Table of mean nearest-neighbour distance and minimum direct gap for crystals that contain oxygen

Here we list mean nearest-neighbour distance and minimum direct gap for 12 crystals that contain oxygen. The calculations used rVV10 and were run in VASP. The column for mean atomic mass is taken from the formula. No calculation was needed for it.

| crystal | structure | mean atomic mass (u) | mean nearest-neighbour distance (Å) | minimum direct gap (eV) |
|---|---|---|---|---|
| PbO | P4/nmm | 111.6 | 2.368 | 1.967 |
| PbZrO3 | cubic perovskite | 69.3 | 2.272 | 2.329 |
| Ge4TeSeSO | Pm | 68.1 | 2.380 | 0.474 |
| PbTiO3 | cubic perovskite | 60.6 | 2.153 | 1.620 |
| ZnSnO2 | P4mm | 54.0 | 2.096 | 1.795 |
| SnO2 | rutile | 50.2 | 2.095 | 0.403 |
| MgZn3O4 | R-3m | 35.6 | 2.158 | 1.332 |
| Ti2SiGeO8 | I-4m2 | 27.0 | 1.751 | 2.577 |
| LiAsO3 | R3m | 26.0 | 1.727 | 0.760 |
| SO2 | Aea2 | 21.4 | 1.462 | 3.085 |
| LiPO3 | R3m | 17.2 | 1.567 | 3.095 |
| H5C5N3O | P-1 | 8.8 | 1.155 | 2.240 |

- Ge4TeSeSO has the largest mean nearest-neighbour distance in the table, 2.380 Å. H5C5N3O has the smallest mean nearest-neighbour distance, 1.155 Å.
- As a rule of thumb, a larger mean nearest-neighbour distance comes with a higher mean atomic mass in this table. Some crystals do not follow it.
- Compare MgZn3O4 and ZnSnO2. MgZn3O4 has the larger mean nearest-neighbour distance, 2.158 Å against 2.096 Å. But its mean atomic mass is lower, 35.6 u against 54.0 u.